### Density of states near the Fermi level and density for a set of crystals of space group Pm

Listed below are 10 crystals of space group Pm with their density of states near the Fermi level and density. The values were calculated in VASP at the PBEsol level. The mean atomic mass was taken from the formula and was not calculated.

```
crystal       DOS within 0.2 eV of the Fermi level (states/eV per atom)  mean atomic mass (u)  density (g/cm³)
Si6GeC                                                            0.104                 31.64              3.0
Zr3HfSi4                                                          0.247                 70.56              6.8
NiPt3Si4                                                          0.269                 94.53             11.1
LiAg5Ge2                                                          0.270                 86.44              8.8
AlCu2Ag                                                           0.282                 65.49              8.0
TiPt4Si3                                                          0.354                114.06             12.3
NiCu4AgBi2                                                        0.400                104.84             10.8
NbWMo2                                                            0.434                117.16             12.2
TiPdPt2Si3Ge                                                      0.521                 87.67              9.5
TiCo2IrSi4                                                        0.706                 58.79              7.9
```

The mean atomic mass tended to follow the density. Crystals whose density was higher generally showed a higher mean atomic mass. One counterexample was NiPt3Si4, whose density of 11.1 g/cm³ was higher than that of NiCu4AgBi2, at 10.8 g/cm³. Its mean atomic mass, 94.53 u, was nevertheless lower than the 104.84 u found for NiCu4AgBi2.